### Volume per atom, longitudinal speed of sound, Debye temperature and formation energy for a set of crystals of space group Amm2

The table lists 18 crystals of space group Amm2 with their volume per atom, longitudinal speed of sound, Debye temperature and formation energy, all calculated with PET-MAD-S 1.6 in UPET.

```
crystal	volume per atom (Å³)	longitudinal speed of sound (km/s)	elastic Debye temperature (K)	formation energy (eV/atom)
CsRbSr2Cl6	33.4	3.2	176	-2.6368
Ca2ZnAg	26.6	3.8	223	-0.2856
Th3Al2GaRh3	20.5	4.0	240	-0.9774
CdCu2SnSe2S2	22.8	4.2	242	-0.5006
Ge7Pb	25.3	4.0	247	0.1034
BaLaAuSi3	24.1	4.3	274	-0.6956
Zn3CdSeS3	21.7	4.7	285	-0.8997
SrLaAuSi3	23.0	4.5	292	-0.7301
Al3In3Sb2AsP3	25.9	4.8	298	-0.3969
Zn4TeS3	21.7	4.8	305	-0.8545
WMoSiGe3	14.6	6.0	508	-0.0615
ZrTi2TaSi8	14.8	6.9	555	-0.5206
Mo2SiGe3	14.6	6.7	574	-0.1633
ZrTi2NbSi8	14.9	7.4	592	-0.5463
ZrTi2VSi8	14.4	7.7	632	-0.4903
Ti3VSi8	13.7	8.0	676	-0.4886
TiPN3	12.9	9.5	710	-1.0171
LiBC5	8.8	11.2	1070	-0.2161
```

As a tendency, the crystals with the higher longitudinal speeds of sound are also those with the higher Debye temperatures, with some exceptions. This does not hold for CdCu2SnSe2S2 against Ge7Pb. With 4.2 km/s its longitudinal speed of sound is higher than the 4.0 km/s of Ge7Pb, but its Debye temperature is lower: 242 K compared with 247 K. The mean longitudinal speed of sound is 7.9 km/s for the 5 crystals that contain titanium and 5.1 km/s for those that do not. For ZrTi2VSi8 7.7 km/s, ZrTi2NbSi8 7.4 km/s, ZrTi2TaSi8 6.9 km/s, where one element moves down its group, the longitudinal speed of sound goes down at each step. The highest longitudinal speed of sound in the set belongs to LiBC5 at 11.2 km/s, the lowest to CsRbSr2Cl6 at 3.2 km/s.